## Computed band gap and mean nearest-neighbour distance of some crystals of space group Cm

The table collects calculated band gap and mean nearest-neighbour distance for 15 crystals of space group Cm. The method was r2SCAN, and the program VASP.

<table>
<tr><th>crystal</th><th>band gap (eV)</th><th>mean nearest-neighbour distance (Å)</th></tr>
<tr><td>Ge5C7</td><td>0.000</td><td>1.777</td></tr>
<tr><td>Sc3InO6</td><td>4.160</td><td>2.050</td></tr>
<tr><td>Ba2SrTi3O9</td><td>2.560</td><td>2.068</td></tr>
<tr><td>AlGaAsN</td><td>0.000</td><td>2.070</td></tr>
<tr><td>ZrTi6C2N5</td><td>0.000</td><td>2.105</td></tr>
<tr><td>Ti2Ta4WC7</td><td>0.000</td><td>2.172</td></tr>
<tr><td>Si2Ge2PbC</td><td>0.000</td><td>2.200</td></tr>
<tr><td>TaNb4VC2N4</td><td>0.000</td><td>2.206</td></tr>
<tr><td>Si3Pb5C2</td><td>0.000</td><td>2.355</td></tr>
<tr><td>AlGa3AsP3</td><td>1.753</td><td>2.370</td></tr>
<tr><td>Si3Ge5Sn4</td><td>0.000</td><td>2.478</td></tr>
<tr><td>ZrHfSi3Ge</td><td>0.000</td><td>2.579</td></tr>
<tr><td>Al2In4Sb3As3</td><td>0.175</td><td>2.630</td></tr>
<tr><td>Mg3Zn2CdTe6</td><td>2.103</td><td>2.725</td></tr>
<tr><td>GeSnTeSe</td><td>0.317</td><td>2.753</td></tr>
</table>

Of all the crystals listed, GeSnTeSe has the largest mean nearest-neighbour distance (2.753 Å) and Ge5C7 the smallest (1.777 Å). Knowing the band gap of a crystal in this table tells us little about its mean nearest-neighbour distance.

Calculations of this kind do not show whether all of these crystals can actually be made, and some of them exist only on paper.